For 12 crystals of three elements, the table gives the formation energy and bulk modulus calculated with PET-OMat-S in UPET 0.3.1.

```
crystal           formation energy (eV/atom)  bulk modulus (GPa)
SiGeC14 (Imm2)                          0.54               308.4
Si4GeSn3 (P-43m)                        0.14                56.1
Nb6SnPb (Pm-3)                         -0.03               140.1
CoCuGe2 (Pnnm)                         -0.05               125.8
NiBiP (Pca2_1)                         -0.09                87.8
Mn2Fe2N (Cmmm)                         -0.10               178.4
Hg5Te4Se (R3m)                         -0.16                32.5
Ta6NiGe2 (P-62m)                       -0.26               194.1
Ta3Si4As2 (C222)                       -0.31               162.5
Cd4TeSe3 (P-43m)                       -0.57                41.2
Ta8Nb2C5 (C2/m)                        -0.61               227.9
Sc3InN4 (P4/mmm)                       -1.38               182.3
```

Of all entries, SiGeC14 has the highest formation energy, at 0.54 eV/atom, and Sc3InN4 the lowest, at -1.38 eV/atom. Bulk modulus shows no clear dependence on formation energy here. The 4 crystals that contain germanium have a mean formation energy of 0.09 eV/atom, the others one of -0.41 eV/atom.